# Results for crystals that contain tellurium: band gap, effective electron mass and effective hole mass

For 10 crystals that contain tellurium, the table gives the band gap, effective electron mass and effective hole mass. These are calculated values, obtained with HSE06 in VASP. Before these calculations, all structures had been relaxed with r2SCAN. The mean atomic mass is included for reference and follows from the formula, not from any calculation.

<table>
<tr><th>crystal</th><th>structure</th><th>band gap (eV)</th><th>mean atomic mass (u)</th><th>electron mass (mₑ)</th><th>hole mass (mₑ)</th></tr>
<tr><td>Al2TeC</td><td>I-42d</td><td>1.4</td><td>48</td><td>0.28</td><td>0.4</td></tr>
<tr><td>Pb4TeSO10</td><td>Cm</td><td>2.9</td><td>72</td><td>0.54</td><td>1.5</td></tr>
<tr><td>Pb2TeO5</td><td>C2/m</td><td>2.7</td><td>78</td><td>0.58</td><td>1.3</td></tr>
<tr><td>Zn3Te2Se</td><td>Imm2</td><td>2.1</td><td>88</td><td>0.12</td><td>0.3</td></tr>
<tr><td>SrCa2Te3</td><td>P-3m1</td><td>2.4</td><td>92</td><td>0.34</td><td>0.3</td></tr>
<tr><td>SrMgTe2</td><td>R-3m</td><td>2.5</td><td>92</td><td>0.32</td><td>0.3</td></tr>
<tr><td>MgCu2GeTe4</td><td>I-4</td><td>0.7</td><td>92</td><td>0.23</td><td>0.2</td></tr>
<tr><td>CdCu2GeTe4</td><td>I-4</td><td>0.5</td><td>103</td><td>0.23</td><td>0.2</td></tr>
<tr><td>Mg3Hg2Te5</td><td>I-4m2</td><td>1.4</td><td>111</td><td>0.13</td><td>0.3</td></tr>
<tr><td>Pb8Te4SeS3</td><td>R-3m</td><td>1.0</td><td>146</td><td>0.15</td><td>0.1</td></tr>
</table>

There is a tendency for the band gap and the effective electron mass to rise together, so a larger band gap usually comes with a larger effective electron mass. Compare Zn3Te2Se and MgCu2GeTe4. The band gap is larger for Zn3Te2Se (2.1 eV against 0.7 eV), but the effective electron mass of Zn3Te2Se is smaller (0.12 mₑ against 0.23 mₑ), contrary to the trend. The effective electron mass is largest for Pb2TeO5, with 0.58 mₑ, and smallest for Zn3Te2Se, with 0.12 mₑ. Crystals that contain lead, 3 in this table, average 0.42 mₑ in effective electron mass, while the others average 0.24 mₑ.